We ran PBE calculations in the unnamed plane-wave code for 10 single layers. The table shows the resulting ionisation energy, effective hole mass and effective electron mass.

| crystal | ionisation energy (eV) | hole mass (mₑ) | electron mass (mₑ) |
|---|---|---|---|
| BiSbTe3 | 5.200 | 0.7 | 0.094 |
| BiSbSe3 | 5.631 | 0.5 | 0.114 |
| BiSbS3 | 5.967 | 0.7 | 0.154 |
| SiSeS | 6.198 | 0.4 | 0.253 |
| SnSeS | 6.209 | 0.4 | 0.352 |
| Sc2Sb2Te3SeS2 | 5.374 | 0.6 | 0.438 |
| Zr3HfS8 | 6.453 | 0.3 | 0.448 |
| Zr3TiS8 | 6.319 | 0.2 | 0.499 |
| ZnGe2O3 | 4.830 | 3.3 | 0.857 |
| PbSO3 | 5.726 | 4.5 | 0.901 |

The ionisation energy spans from 4.830 eV for ZnGe2O3 to 6.453 eV for Zr3HfS8. Compare the effective hole mass and ionisation energy columns. Mostly, where the effective hole mass is larger, the ionisation energy is lower.

Take PbSO3 and BiSbTe3. The effective hole mass of PbSO3 is larger (4.5 mₑ vs. 0.7 mₑ), but its ionisation energy is higher (5.726 eV vs. 5.200 eV). This goes against the trend. Likewise, BiSbS3 does not follow the trend when set against BiSbSe3. Its effective hole mass is larger (0.7 mₑ versus 0.5 mₑ). But its ionisation energy is higher (5.967 eV versus 5.631 eV). Of the crystals listed, 7 contain sulfur. Their ionisation energy averages 6.035 eV, against 5.220 eV for the others.